# Maximum atomic spin moment and volume per atom calculated for crystals that contain fluorine

Using VASP 6.6.1, the maximum atomic spin moment and volume per atom were calculated at the PBE+U level for 16 crystals that contain fluorine, and the values are summarised in the following table.

```
crystal             max. spin moment of an atom (μB)  volume per atom (Å³)
CrTl2F5 (Cmcm)                                  2.90                  20.5
Rb2VCu3F10 (C2/m)                               1.92                  15.6
Ba2Mn2CoF10 (C2/m)                              4.67                  14.9
BaMnF6 (Cmme)                                   3.55                  14.8
Rb2LiNiF6 (Fm-3m)                               2.32                  14.2
Ti2FeAgF11 (C2/m)                               3.80                  13.9
NaMn2F6 (P321)                                  4.64                  13.2
NaCaCo2F7 (Imma)                                2.79                  13.1
Sr2Mg2NiF10 (C2/m)                              1.84                  12.8
TaFeF6 (P4_2/mcm)                               3.75                  12.7
Na3NiF6 (P2_1/c)                                2.33                  12.7
CaVCu2F8 (I-4)                                  1.93                  12.3
NaNi3F7 (Imma)                                  1.85                  12.0
NaNiF3 (Pnma)                                   1.83                  11.8
V2CrO3F3 (P2_1)                                 2.98                  11.5
Na2FeO2F (P-3m1)                                4.28                  11.4
```

Of the crystals considered, CrTl2F5 has the largest volume per atom, at 20.5 Å³, whereas Na2FeO2F, at 11.4 Å³, has the smallest. We find no evident correlation between the maximum atomic spin moment and the volume per atom across these crystals. The mean volume per atom is 12.4 Å³ for the 6 crystals that contain sodium and 14.3 Å³ for those that do not.